# Crystals of space group P-3m1, with calculated maximum atomic spin moment, density and degree of spin polarisation near the Fermi level

This table holds calculated maximum atomic spin moment, density and degree of spin polarisation near the Fermi level for 9 crystals of space group P-3m1. The method was PBEsol, and the program VASP.

```
crystal    max. spin moment of an atom (μB)  density (g/cm³)  degree of spin polarisation (%)
HfCrSb2                                 2.7            9.084                            26.52
Fe2Ni                                   2.4            8.592                            38.40
Sm2O3                                   5.0            8.260                           100.00
Cr3NiSb4                                2.7            7.782                             8.60
ZnCu2PbO4                               0.2            6.877                            30.05
V2Ge2Te5                                2.0            6.587                            95.40
Mn2FeO3                                 4.1            5.951                             7.38
Ti2CrN3                                 2.0            5.844                            14.10
Na2CuO2                                 0.5            4.007                            97.14
```

Among these crystals the degree of spin polarisation near the Fermi level is highest for Sm2O3 (100.00 %) and lowest for Mn2FeO3 (7.38 %). No clear connection between the degree of spin polarisation near the Fermi level and the maximum atomic spin moment is apparent in these data. A mean degree of spin polarisation near the Fermi level of 16.41 % is found for the 3 crystals that contain chromium, and one of 61.40 % for the others.